For 8 point defects in crystals that contain cadmium, I computed the defect formation energy and gap between filled and empty levels with Quantum ESPRESSO at the PBEsol level, and the results are collected in the following table.

```
crystal,crystal structure,defect,defect formation energy (eV),gap between filled and empty levels (eV)
CdHgPI,Pmm2,"P-on-I antisite, cell of 32 atoms",2.915,0.000
Cd3HgTe4,Pm,"Cd-on-Hg antisite, cell of 32 atoms",-0.525,0.332
ZnCdSn2O6,R3,"Cd vacancy, cell of 39 atoms",5.660,0.000
Cd2HgTe3,I-4m2,"Cd interstitial, cell of 31 atoms",0.607,0.468
CdP2,Pna2_1,"Cd vacancy, cell of 23 atoms",2.370,0.000
Cd3HgSe4,P-43m,"Cd-on-Hg antisite, cell of 32 atoms",-0.752,0.134
Cd2HgS3,I-4m2,"Hg interstitial, +1% biaxial strain in the (001) plane, cell of 31 atoms",2.046,0.509
CdO,rock salt,"Cd vacancy, cell of 31 atoms",3.786,0.000
```

As a tendency, the gap between filled and empty levels and the defect formation energy run in opposite directions: the crystals whose gap between filled and empty levels is larger mostly have a defect formation energy that is lower. The tendency does not hold for the Hg interstitial in Cd2HgS3 and the Cd-on-Hg antisite in Cd3HgSe4. The gap between filled and empty levels is 0.509 eV for the Hg interstitial in Cd2HgS3 and 0.134 eV for the Cd-on-Hg antisite in Cd3HgSe4, so it is larger for the Hg interstitial in Cd2HgS3, whereas the defect formation energy of the Hg interstitial in Cd2HgS3 (2.046 eV) is higher than that of the Cd-on-Hg antisite in Cd3HgSe4 (-0.752 eV). Averaged over the 5 crystals that contain mercury, the gap between filled and empty levels is 0.289 eV. For the rest of the table, the mean is 0.000 eV.